The distance to the site's neighbours, change in volume per atom and substitution energy of 15 mercury-doped crystals were obtained from SevenNet-l3i5 calculations performed with SevenNet and are collected in the table.

```
crystal     crystal structure                                                                defect  mean distance to neighbours (Å)  change in volume (%)  substitution energy (eV)
Ta2AgSb3                P-4m2                                            Hg-doped, cell of 24 atoms                            2.895                 0.801                     0.227
AlCu                     C2/m                                            Hg-doped, cell of 30 atoms                            2.831                 1.798                     0.705
GaInSbAs                 P3m1                                            Hg-doped, cell of 36 atoms                            2.757                 1.017                     0.554
AlRu                CsCl type                                            Hg-doped, cell of 32 atoms                            2.708                 2.067                     3.225
Cd2SeS                   P3m1  Hg-doped, −2.4% biaxial strain in the (0001) plane, cell of 36 atoms                            2.645                 0.114                     0.926
Al2GaAsP2                P3m1                                            Hg-doped, cell of 24 atoms                            2.597                 1.556                     1.816
Al2In5AsP6               Imm2                                            Hg-doped, cell of 28 atoms                            2.592                 1.389                     1.656
AlInAsP                   R3m                                            Hg-doped, cell of 28 atoms                            2.580                -0.383                     0.891
AlGaIn3P5                 R3m                                            Hg-doped, cell of 40 atoms                            2.573                 0.722                     1.269
AlGa2In3P6                 C2                                            Hg-doped, cell of 36 atoms                            2.555                -0.315                     1.046
CaCuP                P6_3/mmc                                            Hg-doped, cell of 24 atoms                            2.534                 3.095                     1.167
LiZnN            half-Heusler                                            Hg-doped, cell of 48 atoms                            2.394                 4.289                     4.495
InN                  wurtzite                                            Hg-doped, cell of 36 atoms                            2.298                 0.353                     2.700
ZnAg2SiO4                  Pc                                            Hg-doped, cell of 32 atoms                            2.269                 2.323                     2.718
InGaZnO4                  R3m                                            Hg-doped, cell of 28 atoms                            2.191                 3.969                     5.185
```

The distance to the site's neighbours ranges from 2.191 Å for Hg-doped InGaZnO4 to 2.895 Å for Hg-doped Ta2AgSb3. A higher substitution energy is, in most cases, accompanied by a smaller distance to the site's neighbours. Hg-doped AlRu goes against this: its substitution energy is higher than that of Hg-doped AlGa2In3P6 (3.225 eV against 1.046 eV), yet its distance to the site's neighbours is larger (2.708 Å against 2.555 Å). The 3 crystals that contain zinc have a mean distance to the site's neighbours of 2.285 Å, while the mean for the others is 2.630 Å.

Neutral defects are considered, with energies referred to exchange of atoms with the pure elements.